This table holds calculated defect formation energy and density of states near the Fermi level of 12 point defects in crystals that contain barium. Method: r2SCAN, program: VASP 6.6.1.

| crystal | crystal structure | defect | defect formation energy (eV) | DOS within 0.4 eV of the Fermi level (states/eV per atom) |
|---|---|---|---|---|
| AcBa3 | P6_3/mmc | Ac vacancy, cell of 23 atoms | 0.896 | 1.740 |
| RbKBa6 | P-6m2 | Rb-on-Ba antisite (site 1 of 2), cell of 24 atoms | 0.192 | 1.501 |
| Ba3N | P6_3/mcm | N vacancy, cell of 23 atoms | 0.564 | 0.964 |
| BaAl2 | cubic Laves | Al vacancy, cell of 23 atoms | 0.931 | 0.493 |
| BaSi2 | CdI2 type | Ba interstitial, cell of 55 atoms | 5.458 | 0.346 |
| BaGa6Ir | P4/mmm | Ga-on-Ir antisite, cell of 32 atoms | 1.054 | 0.325 |
| Ba2MoO4 | I4/mmm | Mo vacancy, cell of 34 atoms | 1.095 | 0.301 |
| Ba2SrSi6 | P-1 | Si vacancy (site 1 of 3), cell of 35 atoms | 1.057 | 0.294 |
| BaHfAs2 | R-3m | Hf-on-Ba antisite, cell of 28 atoms | 2.403 | 0.252 |
| Ba3TiTa2O9 | P-3m1 | Ti-on-Ta antisite, cell of 45 atoms | -1.614 | 0.249 |
| Ba2NaTa3O9 | P-3m1 | B interstitial, cell of 31 atoms | 3.930 | 0.183 |
| BaCuAs | P6_3/mmc | As-on-Cu antisite, cell of 24 atoms | 0.029 | 0.160 |

The highest density of states near the Fermi level belongs to the Ac vacancy in AcBa3 (1.740 states/eV per atom), the lowest to the As-on-Cu antisite in BaCuAs (0.160 states/eV per atom). In this table the density of states near the Fermi level and the defect formation energy show no clear relation. The Hf-on-Ba antisite in BaHfAs2 and the Ti-on-Ta antisite in Ba3TiTa2O9 have nearly the same density of states near the Fermi level, 0.252 states/eV per atom and 0.249 states/eV per atom, but their defect formation energy differs clearly: 2.403 eV against -1.614 eV.